### Data on crystals that contain iridium: net spin moment per atom and density of states near the Fermi level

The following data cover 7 crystals that contain iridium. Their net spin moment per atom and density of states near the Fermi level were calculated with r2SCAN, using VASP. The geometries were taken from an earlier relaxation with PBEsol.

```
crystal            net moment per atom (μB)  DOS within 0.2 eV of the Fermi level (states/eV per atom)
Al2Co3Ir3 (P-6m2)                      0.86                                                      0.734
NiCuIr (P3m1)                          0.30                                                      0.784
Al5Ni2IrRu (Pmm2)                      0.21                                                      0.514
MnCoNi5Ir (Pmmm)                       1.31                                                      0.648
Al5Cu2IrRu (Pmm2)                      0.16                                                      0.479
CoIr3 (Pmmm)                           0.47                                                      0.914
CoIr5Si2Ge (Pm)                        0.25                                                      0.531
```

The net spin moments per atom and densities of states near the Fermi level broadly rise together: crystals with a larger net spin moment per atom mostly show a higher density of states near the Fermi level. Compare MnCoNi5Ir with NiCuIr: the net spin moment per atom is 1.31 μB for MnCoNi5Ir and 0.30 μB for NiCuIr, so larger for MnCoNi5Ir, whereas the density of states near the Fermi level of MnCoNi5Ir, 0.648 states/eV per atom, is lower than that of NiCuIr, 0.784 states/eV per atom. Of the crystals listed, CoIr3 has the highest density of states near the Fermi level (0.914 states/eV per atom) and Al5Cu2IrRu the lowest density of states near the Fermi level (0.479 states/eV per atom).